The table lists the lattice parameter c, mean nearest-neighbour distance and formation energy of 9 crystals of the NiAs type, calculated with LDA in SIESTA.

```
crystal  c (Å)  mean nearest-neighbour distance (Å)  formation energy (eV/atom)
PtTe     5.525                                2.782                      -0.134
ZrSi     6.779                                2.708                      -0.525
ZnSe     5.912                                2.610                      -0.423
CuSn     4.921                                2.558                       0.017
ZnPt     5.496                                2.513                      -0.096
AlP      5.719                                2.506                      -0.425
PdS      5.644                                2.487                      -0.383
OsSi     5.837                                2.428                      -0.017
VP       6.243                                2.361                      -0.935
```

On the whole, the formation energy tends to be lower where the lattice parameter c is larger. OsSi does not follow this pattern: its lattice parameter c is larger than that of PtTe (5.837 Å against 5.525 Å), yet its formation energy is higher (-0.017 eV/atom against -0.134 eV/atom). Of the crystals listed, ZrSi has the largest lattice parameter c (6.779 Å) and CuSn the smallest (4.921 Å).